The table lists the Young's modulus and density of 8 crystals of four elements. All values were calculated with SevenNet-l3i5 in SevenNet 0.13.0.

| crystal | structure | Young's modulus (GPa) | density (g/cm³) |
|---|---|---|---|
| Al2BSb2As | P3m1 | 43.9 | 4.4 |
| Li2TaNbO6 | Pmm2 | 146.7 | 4.9 |
| Mg3CdNi2Te6 | Pm | 31.9 | 4.9 |
| Ba3Na3Bi2P | P-6 | 36.4 | 4.9 |
| LaScAl2O6 | Fm-3m | 288.5 | 5.3 |
| Ti3VMn4B4 | Amm2 | 319.8 | 6.4 |
| CsLaBi2O7 | P4/mmm | 67.0 | 6.7 |
| HfVCN | P4/mmm | 396.8 | 9.8 |

The Young's modulus and the density tend to rise together. A higher Young's modulus usually goes with a higher density. Al2BSb2As and Mg3CdNi2Te6 go against this trend. Al2BSb2As has the higher Young's modulus of the two, 43.9 GPa against 31.9 GPa. Yet its density is lower: 4.4 g/cm³ against 4.9 g/cm³. LaScAl2O6 and CsLaBi2O7 are another exception. LaScAl2O6 has the higher Young's modulus, with 288.5 GPa against 67.0 GPa. Yet its density is lower than that of CsLaBi2O7, with 5.3 g/cm³ against 6.7 g/cm³. The lowest density belongs to Al2BSb2As (4.4 g/cm³). The highest belongs to HfVCN (9.8 g/cm³).